**Calculated ionisation energy, minimum direct gap and electron affinity of films that contain gallium**

I calculated ionisation energy, minimum direct gap and electron affinity for 14 films that contain gallium with PBEsol, using the unnamed code. The results are collected in the table below.

| crystal | crystal structure | film | ionisation energy (eV) | minimum direct gap (eV) | electron affinity (eV) |
|---|---|---|---|---|---|
| GaInF6(11-20) | R-3 | 12.9 Å | 9.735 | 3.1 | 6.589 |
| GaInO3(100) | C2/m | 6.4 Å | 6.816 | 2.0 | 4.847 |
| AlGa2In3P6(100) | C2 | 6.0 Å | 5.512 | 0.7 | 4.792 |
| Al2GaAs3(11-20) | P3m1 | 10.0 Å | 5.213 | 1.0 | 4.537 |
| Al2GaIn3N6(010) | Cm | 5.0 Å | 5.078 | 0.6 | 4.492 |
| AlGaInP3(110) | C222_1 | 15.9 Å | 5.130 | 1.0 | 4.429 |
| GaP(110) | zinc blende | 17.3 Å | 5.298 | 1.6 | 4.343 |
| Ga4CdBi4S(010) | R3m | 6.6 Å | 4.373 | 0.4 | 4.224 |
| GaInBiAs(11-20) | R3m | 8.8 Å | 4.444 | 0.6 | 3.885 |
| ScGa3C3(11-20) | P-6m2 | 6.9 Å | 3.808 | 0.5 | 3.494 |
| RbGaSbH(11-20) | P3m1 | 6.5 Å | 3.869 | 1.1 | 2.794 |
| GaBiO3(001) | Pcca | 9.9 Å | 4.563 | 1.8 | 2.744 |
| ScAlGaN3(11-20) | P3m1 | 9.7 Å | 4.608 | 2.0 | 2.655 |
| Sc2GaN3(100) | Cmc2_1 | 16.1 Å | 2.951 | 1.1 | 1.896 |

Crystals with a higher ionisation energy mostly have a larger electron affinity as well. ScAlGaN3(11-20) and Ga4CdBi4S(010) are an exception. ScAlGaN3(11-20) has the higher ionisation energy (4.608 eV against 4.373 eV). Yet its electron affinity is smaller, at 2.655 eV against 4.224 eV.